# Calculated surface energy, work function and mean nearest-neighbour distance of films with (110) faces

This table collects calculated surface energy, work function and mean nearest-neighbour distance for 10 films with (110) faces. The calculations were carried out in CP2K with PBE.

| crystal | crystal structure | film | surface energy (J/m²) | work function (eV) | mean nearest-neighbour distance (Å) |
|---|---|---|---|---|---|
| ZrTiN2(110) | P4/mmm | 8.9 Å | 1.26 | 2.337 | 2.13 |
| HfTiN2(110) | P4/mmm | 4.3 Å | 1.42 | 2.376 | 2.13 |
| ZrN(110) | rock salt | 4.8 Å | 2.69 | 3.172 | 2.24 |
| LuAlNiRe(110) | F-43m | 6.7 Å | 1.49 | 3.764 | 2.63 |
| TaAs(110) | I4_1md | 7.3 Å | 1.90 | 4.274 | 2.56 |
| WSiGe(110) | I4mm | 9.2 Å | 1.92 | 4.415 | 2.56 |
| TaNbMo2(110) | Heusler | 4.5 Å | 2.66 | 4.451 | 2.65 |
| InN(110) | rock salt | 11.5 Å | 1.39 | 4.504 | 2.31 |
| W(110) | bcc | 11.3 Å | 3.36 | 4.764 | 2.70 |
| Ta(110) | bcc | 4.7 Å | 2.45 | 4.790 | 2.70 |

- Looking at the work function, the two ends of the range are Ta(110) at 4.790 eV and ZrTiN2(110) at 2.337 eV.
- On the whole, crystals with a larger mean nearest-neighbour distance also have a larger work function, although the pattern is not perfect.
- LuAlNiRe(110) and InN(110) are a case where the tendency fails, since LuAlNiRe(110) has the larger mean nearest-neighbour distance (2.63 Å compared with 2.31 Å) but a work function that is smaller (3.764 eV compared with 4.504 eV).